## Crystals that contain arsenic: band gap, formation energy and density

The band gap, formation energy and density given here for 10 crystals that contain arsenic are calculated values (SCAN, VASP).

```
crystal      structure  band gap (eV)  formation energy (eV/atom)  density (g/cm³)
Mg4AsBr3Cl2      P-62m            2.6                     -1.5356              3.1
Mg3As2           Pn-3m            1.2                     -0.5730              3.2
Ca2MgAsN        P4/mmm            0.0                     -1.1497              3.4
Al4SbAs3          Amm2            1.1                     -0.4681              3.9
GaIn4AsP4         Imm2            0.8                     -0.3299              4.9
BaNbAsO6          P312            2.5                     -2.4642              5.0
Ga2SbAs          P-4m2            0.0                     -0.2322              5.4
GaInAs2           P3m1            0.0                     -0.3089              5.4
In5Sb3As2        I-4m2            0.0                     -0.2112              5.6
TaAs             P-62m            0.0                      0.0800             10.9
```

A higher formation energy is mostly accompanied by a higher density in this table. Mg3As2 and BaNbAsO6 do not follow this trend. Mg3As2 has the higher formation energy (-0.5730 eV/atom against -2.4642 eV/atom), but its density is lower (3.2 g/cm³ against 5.0 g/cm³). Of the crystals in the table, TaAs has the highest density (10.9 g/cm³) and Mg4AsBr3Cl2 the lowest density (3.1 g/cm³).